**Crystals of space group P3m1, volume per atom and elastic constant C11**

Below are the volume per atom and elastic constant C11 for 15 crystals of space group P3m1. I computed every value with SevenNet-l3i5 in SevenNet 0.13.0.

| crystal | volume per atom (Å³) | C11 (GPa) |
|---|---|---|
| Ti3V3Al2C4 | 11.9 | 288.28 |
| TiTa2NbCo8 | 12.6 | 313.43 |
| Ga2CO | 12.8 | 240.13 |
| HfSi2C3 | 12.9 | 291.79 |
| LuYO3 | 13.3 | 251.26 |
| Al7Co4Rh3 | 13.9 | 190.81 |
| HfWC | 14.2 | 353.91 |
| Al7Co4Ag3 | 14.8 | 159.28 |
| Mn2Cd2Te3Se | 25.4 | 65.27 |
| ZnHgSe2 | 27.1 | 65.83 |
| Cd6TeSe2S3 | 29.0 | 64.71 |
| Cd5PbSe3S3 | 29.6 | 60.87 |
| AlGa2Sb3 | 29.8 | 55.81 |
| Al2InSb2As | 30.1 | 75.88 |
| In2SbP | 31.6 | 67.16 |

Where the volume per atom is larger, the elastic constant C11 is usually lower. The rule is not strict. I note HfWC as an exception. Against Ga2CO, it has the larger volume per atom (14.2 Å³ against 12.8 Å³), while its elastic constant C11 is higher (353.91 GPa against 240.13 GPa).

Al2InSb2As and Mn2Cd2Te3Se likewise do not fit. I get a larger volume per atom for Al2InSb2As (30.1 Å³) than for Mn2Cd2Te3Se (25.4 Å³), and still the elastic constant C11 of Al2InSb2As (75.88 GPa) is higher than that of Mn2Cd2Te3Se (65.27 GPa). Of all rows, In2SbP shows the largest volume per atom, at 31.6 Å³. The smallest volume per atom belongs to Ti3V3Al2C4, at 11.9 Å³.